# Formation energy and density of states near the Fermi level for a set of crystals that contain phosphorus

This table holds calculated formation energy and density of states near the Fermi level for 10 crystals that contain phosphorus. The method is PBE+D3(BJ), the program GPAW.

```
crystal           formation energy (eV/atom)  DOS within 0.2 eV of the Fermi level (states/eV per atom)
HfSnP2Br2 (Pm)                       −0.6295                                                        0.3
Mo2PSe2 (R-3m)                       −0.2935                                                        0.8
ZrTiPTe2 (C2/m)                      −1.0429                                                        0.5
WMoP2F2 (P-6m2)                      −0.4248                                                        1.0
AgSbPCl (Amm2)                       −0.1795                                                        0.2
TaPF (P3m1)                          −0.9752                                                        0.6
Cd2BiPTe6 (P31m)                     −0.0356                                                        0.5
Hg6BiP (P-6m2)                        0.2489                                                        0.5
VPC2 (P6_3mc)                         0.3122                                                        0.7
Zn2HgAsP (P4mm)                       0.1242                                                        0.3
```

The highest formation energy in the table belongs to VPC2, 0.3122 eV/atom, the lowest to ZrTiPTe2, −1.0429 eV/atom. Across this table, density of states near the Fermi level and formation energy are not clearly related.